### Calculated band gap and net spin moment per atom of crystals that contain fluorine

We calculated the band gap and net spin moment per atom of 8 crystals that contain fluorine with r2SCAN, using the unnamed code, and the results are collected in the following table. Prior to these calculations, the geometries were relaxed with PBE.

| crystal | structure | band gap (eV) | net moment per atom (μB) |
|---|---|---|---|
| CoF3 | R-3c | 0.00 | 1.000 |
| Cs2HgMoF6 | Fm-3m | 0.00 | 0.200 |
| AlInCu2F8 | Immm | 0.00 | 0.008 |
| Cs4PtIrF12 | P-3m1 | 0.62 | 0.056 |
| K2CuF4 | C2/m | 1.20 | 0.143 |
| CdCuF4 | I4/mcm | 2.09 | 0.167 |
| NiF2 | rutile | 3.00 | 0.000 |
| MnF2 | rutile | 3.04 | 0.000 |

Crystals with a larger net spin moment per atom tend to have a smaller band gap. An exception is CdCuF4: its net spin moment per atom (0.167 μB) is larger than that of AlInCu2F8 (0.008 μB), yet its band gap (2.09 eV) is larger than that of AlInCu2F8 (0.00 eV).